This table gives calculated values of the surface energy, band gap, electron affinity and ionisation energy for 13 films that contain zinc, obtained with PBEsol in GPAW 26.7.0.

```
crystal           crystal structure    film  surface energy (J/m²)  band gap (eV)  electron affinity (eV)  ionisation energy (eV)
ZnCl2(010)                   Pna2_1  15.6 Å                   0.34           3.42                   3.955                     7.4
TiZnO3(0001)                    R-3  18.4 Å                   0.64           3.10                   3.379                     6.5
MgZnSe2(11-20)                 P3m1   4.1 Å                   0.36           2.91                   3.339                     6.3
ZnSe(11-20)                wurtzite   7.9 Å                   0.37           2.17                   3.691                     5.9
ZnCdSeS(11-20)                 P3m1   6.0 Å                   0.32           2.06                   3.879                     5.9
ZnSiS3(010)                      Cc  11.1 Å                   0.51           1.72                   4.299                     6.0
ZnCdTe2(11-20)                  R3m   8.9 Å                   0.27           1.60                   3.678                     5.3
ZnCd2Te2S(11-20)               P3m1   8.6 Å                   0.28           1.47                   3.943                     5.4
Zn2SO(110)                   P4/mmm   4.7 Å                   0.05           1.36                   4.457                     5.8
ZnCd2Te3(010)                  Imm2  20.2 Å                   0.29           1.11                   4.041                     5.1
ZnCdSe2(010)                 Pmc2_1  21.6 Å                   0.34           1.10                   4.478                     5.6
BaZn2P2(101)                 I4/mmm   3.8 Å                   0.71           0.68                   3.432                     4.1
LuZnCuAs2(11-20)               P3m1   6.0 Å                   1.02           0.20                   4.091                     4.3
```

Sorted by electron affinity, the crystals show no systematic order in surface energy.